## Table of density of states near the Fermi level and density for crystals of three elements

For 9 crystals of three elements, the table gives the density of states near the Fermi level and density as calculated with MS-B86bl in VASP.

| crystal | DOS within 0.2 eV of the Fermi level (states/eV per atom) | density (g/cm³) |
|---|---|---|
| Sr2CuO3 (Immm) | 0.12 | 5.280 |
| Ca2CuO3 (Immm) | 0.12 | 4.093 |
| NbW2Si6 (C222) | 0.24 | 8.460 |
| TaNbN2 (P-3m1) | 0.26 | 11.618 |
| HfTiAl4 (F-43m) | 0.36 | 5.527 |
| HfTaAl4 (F-43m) | 0.46 | 7.865 |
| Tl4Bi3Sb (I4/mmm) | 0.46 | 10.663 |
| Nb2AlN (R-3m) | 0.68 | 6.653 |
| Y6Al2N (Fm-3m) | 0.79 | 4.448 |

The density ranges from 4.093 g/cm³ for Ca2CuO3 to 11.618 g/cm³ for TaNbN2. Between density and density of states near the Fermi level, the values in the table reveal no clear connection. Averaged over the 3 crystals that contain niobium, the density is 8.910 g/cm³. Over the remaining crystals it is 6.313 g/cm³.